Values of mean nearest-neighbour distance and formation energy calculated for crystals of four elements

The table lists the mean nearest-neighbour distance and formation energy of 10 crystals of four elements, calculated with r2SCAN+SOC in the unnamed plane-wave code. Unlike the other columns, the mean atomic mass comes from the formula, not from the calculations.

| crystal | mean nearest-neighbour distance (Å) | mean atomic mass (u) | formation energy (eV/atom) |
|---|---|---|---|
| Ta2VCN2 (Pm) | 2.057 | 75.48 | -0.8969 |
| TaWMo2N2 (P4mm) | 2.167 | 97.45 | -0.5171 |
| V3WSi2C2 (P3m1) | 2.173 | 52.11 | -0.4394 |
| Hf2TiCN2 (I4/mmm) | 2.202 | 74.15 | -1.6741 |
| GaCu2BSe4 (I-4) | 2.211 | 65.44 | -0.3684 |
| In2AgAuS4 (I-4) | 2.497 | 82.84 | -0.4964 |
| IrRuSiGe (P4mm) | 2.540 | 98.50 | -0.2582 |
| AlGa3Sb3P (Pmm2) | 2.563 | 79.05 | -0.2852 |
| Zr4Ti4CuAg3 (I4mm) | 2.823 | 78.63 | -0.0474 |
| HgGeTeS (P4/mmm) | 2.854 | 108.22 | 0.0104 |

At the top of the formation energy scale stands HgGeTeS with 0.0104 eV/atom, at the bottom Hf2TiCN2 with -1.6741 eV/atom. Crystals with a higher formation energy tend to have a larger mean nearest-neighbour distance as well. One departure from this trend concerns TaWMo2N2 and Hf2TiCN2. Although the formation energy of TaWMo2N2 is higher (-0.5171 eV/atom versus -1.6741 eV/atom), its mean nearest-neighbour distance is smaller (2.167 Å versus 2.202 Å).